## Computed volume per atom, shear modulus and maximum zone-centre phonon frequency without LO shift across crystals that contain sulfur

For each of 11 crystals that contain sulfur, the table gives the volume per atom, shear modulus and maximum zone-centre phonon frequency without LO shift as calculated with MACE-MPA-0+D3(BJ) in MACE.

| crystal | volume per atom (Å³) | shear modulus (GPa) | max. phonon at Γ, no LO shift (cm⁻¹) |
|---|---|---|---|
| Mo3Se2S4 (Cm) | 18.547 | 48.07 | 451.6 |
| Al8Se7S (Cm) | 24.210 | 18.58 | 433.7 |
| W3MoSe2S6 (Cm) | 18.510 | 43.85 | 426.2 |
| ZrHfTi2S8 (Pm) | 18.381 | 35.46 | 344.8 |
| HfSn3S8 (C2/m) | 22.058 | 25.61 | 333.5 |
| Sn3Se4S2 (P3m1) | 24.617 | 18.31 | 305.0 |
| In2SeS (R3m) | 28.723 | 15.44 | 272.7 |
| In4Se3S (C2/m) | 29.565 | 15.25 | 268.3 |
| Zn4Cd4Te7S (Cm) | 30.359 | 15.23 | 264.3 |
| ZnHg2Te2S (P3m1) | 29.950 | 8.46 | 243.1 |
| Sb3AsTe5S (R3m) | 28.705 | 18.34 | 218.7 |

As a tendency, a higher shear modulus goes with a smaller volume per atom. Compare Mo3Se2S4 with ZrHfTi2S8: the shear modulus is 48.07 GPa against 35.46 GPa, so higher for Mo3Se2S4, while the volume per atom of Mo3Se2S4 is larger, 18.547 Å³ against 18.381 Å³. The mean shear modulus is 14.01 GPa over the 3 crystals that contain tellurium and 27.57 GPa over the remainder. Mo3Se2S4 has the highest shear modulus (48.07 GPa), while ZnHg2Te2S has the lowest shear modulus (8.46 GPa).

Calculations of this kind do not show whether all of these crystals can be made, and some exist only on paper.